This table contains 14 crystals that contain silicon. Their density, volume per atom and band gap were computed with GFN1-xTB in tblite. The mean atomic mass is not a result of the calculations but follows from the chemical formula.

```
crystal,density (g/cm³),volume per atom (Å³),mean atomic mass (u),band gap (eV)
SiGe3C4 (Pm-3m),6.0,10.19,37,0.000
Si8Ge3Sn (Cm),3.3,23.25,47,0.168
SiGe2SnC4 (I2_12_12_1),5.8,12.25,43,2.277
Si5GeN8 (R-3m),4.2,9.20,23,2.123
NbSi3C4 (P-4m2),3.9,11.95,28,0.000
SiGe7 (R3),5.0,22.22,67,0.000
Si3GeSnC3 (Pmm2),4.7,13.76,39,0.000
Si5GeC6 (P31m),3.4,11.47,24,2.833
Si2GeC5 (Cm),4.0,9.90,24,2.091
Si6GeSn (Pm),3.2,23.25,45,0.000
SiGe8C (Imm2),4.8,21.58,62,0.000
TaSi4Ge5 (Cm),4.8,22.85,66,0.000
Si9GePb2C12 (P3m1),5.1,12.10,37,2.193
TiSi2N4 (I-42d),3.7,10.32,23,1.080
```

Si8Ge3Sn and TaSi4Ge5 are nearly alike in volume per atom (23.25 Å³ and 22.85 Å³) yet differ clearly in mean atomic mass (47 u and 66 u). A general tendency is observed for the volume per atom and the mean atomic mass to rise together.

One departure is seen for Si8Ge3Sn, whose volume per atom of 23.25 Å³ is larger than the 22.22 Å³ of SiGe7, while its mean atomic mass of 47 u is lower than the 67 u of SiGe7. A further exception is formed by Si5GeC6 and SiGe3C4: Si5GeC6 has the larger volume per atom of the two (11.47 Å³ against 10.19 Å³), yet its mean atomic mass is lower than that of SiGe3C4 (24 u against 37 u). A mean volume per atom of 12.90 Å³ is found for the 8 crystals that contain carbon. The others average 18.52 Å³.